### Calculated ionisation energy, electron affinity and band gap of films with (001) faces that contain oxygen

For 9 films with (001) faces that contain oxygen, the following table gives the ionisation energy, electron affinity and band gap. All values were calculated with PBE, using SIESTA. Before these calculations, the structures were relaxed with PBEsol.

| crystal | crystal structure | film | ionisation energy (eV) | electron affinity (eV) | band gap (eV) |
|---|---|---|---|---|---|
| TaNO(001) | C2/m | 19.2 Å | 5.92 | 4.25 | 1.67 |
| TiGeO4(001) | P-42_1m | 11.8 Å | 5.52 | 4.02 | 1.51 |
| Al2Ga2GeO8(001) | C2/m | 7.6 Å | 6.64 | 5.36 | 1.28 |
| SnSO(001) | P2_13 | 11.5 Å | 6.13 | 5.12 | 1.01 |
| SrZrO3(001) | Pnma | 11.5 Å | 5.44 | 1.69 | 3.75 |
| AlHO2(001) | Pa-3 | 7.1 Å | 6.94 | 2.81 | 4.13 |
| ScTaO4(001) | C2/m | 13.0 Å | 6.57 | 3.08 | 3.49 |
| SiO2(001) | rutile | 5.4 Å | 7.95 | 3.71 | 4.24 |
| CaMoO4(001) | I4_1/a | 5.7 Å | 7.11 | 3.56 | 3.55 |

There is a tendency for band gap and electron affinity to run in opposite directions: a larger band gap generally comes with a smaller electron affinity. Not every pair fits, however. For SiO2(001) and SrZrO3(001) the band gap is 4.24 eV and 3.75 eV, and the electron affinity is 3.71 eV and 1.69 eV, so the larger band gap here goes with the larger electron affinity.